Table entries give the density of states near the Fermi level and maximum atomic spin moment for 9 crystals of space group Imma that contain cobalt. These values come from r2SCAN calculations carried out in the unnamed code. Each crystal structure had first been relaxed using PBEsol. The mean atomic mass is not a calculated result. It follows directly from the chemical formula.

```
crystal  DOS within 0.2 eV of the Fermi level (states/eV per atom)  mean atomic mass (u)  max. spin moment of an atom (μB)
FeCo                                                          0.47                 57.39                               2.9
LuCoRh                                                        0.59                112.27                               1.7
ScMnCo                                                        0.80                 52.94                               1.9
MnCoIr                                                        0.81                102.03                               4.0
HfMnCo                                                        0.88                 97.45                               2.3
CoIrW                                                         0.94                145.00                               1.5
NbCoCu                                                        0.98                 71.80                               1.4
CoIrMo                                                        0.99                115.70                               1.6
TaCoIr                                                        1.00                144.03                               1.5
```

The density of states near the Fermi level ranges from 0.47 states/eV per atom for FeCo to 1.00 states/eV per atom for TaCoIr. The maximum atomic spin moment and the density of states near the Fermi level tend to move in opposite directions. The tendency does not hold for MnCoIr and LuCoRh: MnCoIr has the larger maximum atomic spin moment, 4.0 μB against 1.7 μB, but a higher density of states near the Fermi level, 0.81 states/eV per atom against 0.59 states/eV per atom. The mean density of states near the Fermi level is 0.94 states/eV per atom for the 4 crystals that contain iridium. It is 0.74 states/eV per atom for all other crystals in the table.